Densities of states near the Fermi level of crystals of space group R-3m

Listed are 12 crystals of space group R-3m and their densities of states near the Fermi level. The calculations used MS2 and were carried out in VASP 6.6.1. Relaxation of the structures was done earlier, using PBEsol. The mean atomic mass comes from the formula alone, not from the calculations.

| crystal | mean atomic mass (u) | DOS within 0.2 eV of the Fermi level (states/eV per atom) |
|---|---|---|
| CoPt | 127 | 1.094 |
| Mn2Ni4HgSi | 72 | 0.620 |
| Hf3V2N5 | 71 | 0.471 |
| NbInS4 | 56 | 0.464 |
| Co3Pb2 | 118 | 0.430 |
| NbCr4C5 | 36 | 0.392 |
| TiCr4C5 | 32 | 0.387 |
| Ag4AsH | 85 | 0.330 |
| Hf5CN4 | 96 | 0.291 |
| Ag4AsCl | 90 | 0.188 |
| ZrTiC2 | 41 | 0.138 |
| AgSbSe2 | 97 | 0.106 |

CoPt has the highest density of states near the Fermi level in the table, 1.094 states/eV per atom. The lowest density of states near the Fermi level belongs to AgSbSe2, at 0.106 states/eV per atom. Knowing the mean atomic mass of a crystal here says little about its density of states near the Fermi level. Of the crystals listed, 3 contain silver. Their mean density of states near the Fermi level is 0.208 states/eV per atom, while the remaining crystals average 0.476 states/eV per atom.